Here we consider 7 crystals of space group Fmm2 that contain arsenic and report their lattice parameter a, density and lattice parameter b, which were calculated at the r2SCAN level with VASP. The mean atomic mass simply reflects the formula of each crystal and is not a calculated result.

| crystal | a (Å) | mean atomic mass (u) | density (g/cm³) | b (Å) |
|---|---|---|---|---|
| Al8SbAs4PN2 | 7.6354 | 44 | 3.76 | 7.67 |
| AlIn3As2P2 | 8.3183 | 73 | 4.74 | 8.35 |
| AlGaIn2As2P2 | 8.1306 | 67 | 4.62 | 8.18 |
| Ga6Cu2As3PTe4 | 8.1878 | 82 | 5.53 | 8.19 |
| Ga3InSb2As2 | 8.4915 | 90 | 5.48 | 8.52 |
| In2CdSnAs2P2 | 8.5084 | 84 | 5.17 | 8.52 |
| Ga6Cu2AsP3Te4 | 8.0981 | 76 | 5.31 | 8.10 |

In terms of lattice parameter a, the table spans from Al8SbAs4PN2, at 7.6354 Å, up to In2CdSnAs2P2, at 8.5084 Å. In most cases, a crystal with a larger lattice parameter b than another also has a larger lattice parameter a. If we separate the 4 crystals that contain indium from the rest, their mean lattice parameter a is 8.3622 Å, against 7.9738 Å for the others.